The formation energy and net spin moment per atom were calculated for 9 crystals that contain palladium. The method is PBE. The program is VASP.

```
crystal,structure,formation energy (eV/atom),net moment per atom (μB)
Fe2Co2Pd3,I4mm,-0.018,1.463
Fe2PdRu,Pmmm,0.116,1.194
Co3Ni2Pd,P3m1,0.066,1.131
Co3Cu2Pd,P3m1,0.102,0.892
Ni3Pd,Fm-3m,0.119,0.539
Ba4CoPd4Si5,Cmcm,-0.527,0.000
HfMn2Pd9,R-3m,-0.435,0.000
FePd2Ge2,Pmma,-0.164,0.000
Lu2NiPdGe2,Pmmn,-0.883,0.000
```

Crystals with a larger net spin moment per atom mostly have a higher formation energy. The tendency does not hold for Fe2Co2Pd3 and Ni3Pd. The net spin moment per atom of Fe2Co2Pd3 is larger (1.463 μB, against 0.539 μB for Ni3Pd). Its formation energy is lower (−0.018 eV/atom, against 0.119 eV/atom). The mean net spin moment per atom is 0.872 μB for the crystals that contain cobalt. There are 4 of them. The mean for all other crystals is 0.347 μB.